Below are minimum direct gap and effective electron mass of 7 crystals of three elements. The values come from rev-vdW-DF2 calculations run in VASP 6.6.1. All structures were relaxed with r2SCAN before these calculations. Mean atomic mass follows directly from composition and needs no calculation.

| crystal | minimum direct gap (eV) | electron mass (mₑ) | mean atomic mass (u) |
|---|---|---|---|
| ZnAu2O4 (I4_1/a) | 1.356 | 1.36 | 74.76 |
| AlIn3N4 (Pm) | 0.372 | 0.07 | 53.43 |
| Sc3GaO6 (R3) | 4.355 | 1.83 | 30.06 |
| Si2GeO6 (C2) | 4.965 | 0.52 | 24.98 |
| AlIn3P4 (Pm) | 1.033 | 0.10 | 61.92 |
| CdPbSe2 (P6_3mc) | 1.107 | 0.27 | 119.39 |
| Al2BP3 (P3m1) | 1.299 | 0.35 | 26.28 |

The largest minimum direct gap in the table belongs to Si2GeO6 (4.965 eV), the smallest to AlIn3N4 (0.372 eV). The table shows a tendency for effective electron mass to follow minimum direct gap. Crystals with a larger minimum direct gap mostly have a larger effective electron mass. An exception: Si2GeO6 has a larger minimum direct gap than ZnAu2O4 (4.965 eV, 1.356 eV), while its effective electron mass of 0.52 mₑ is smaller than the 1.36 mₑ of ZnAu2O4. For the 3 crystals that contain oxygen, the mean minimum direct gap comes to 3.559 eV. The other crystals give 0.953 eV.